Calculated data: refractive indices at 589 nm with excitons of 7 crystals of space group R-3. Method: G0W0+BSE. Program: VASP. Geometries were not relaxed here. They were taken from a relaxation with r2SCAN. The column for mean atomic mass is not computed. It is taken from the chemical formula.

```
crystal,"refractive index at 589 nm, with excitons",mean atomic mass (u)
CaMgC2O6,1.7,18
CaZnC2O6,1.8,23
CaCdC2O6,1.8,27
ZnSiO3,1.9,28
HfZnO3,2.1,58
TiZnO3,2.2,32
TeSeO6,2.3,38
```

The highest refractive index at 589 nm with excitons is that of TeSeO6, at 2.3. The lowest refractive index at 589 nm with excitons is that of CaMgC2O6, at 1.7. The mean atomic mass follows the refractive index at 589 nm with excitons in most cases. A higher refractive index at 589 nm with excitons tends to mean a higher mean atomic mass.

Compare TiZnO3 with HfZnO3. TiZnO3 has the higher refractive index at 589 nm with excitons (2.2 against 2.1), but its mean atomic mass is lower (32 u against 58 u). Split the table by whether the crystals contain calcium. The 3 that do have a mean refractive index at 589 nm with excitons of 1.8. The others average 2.1.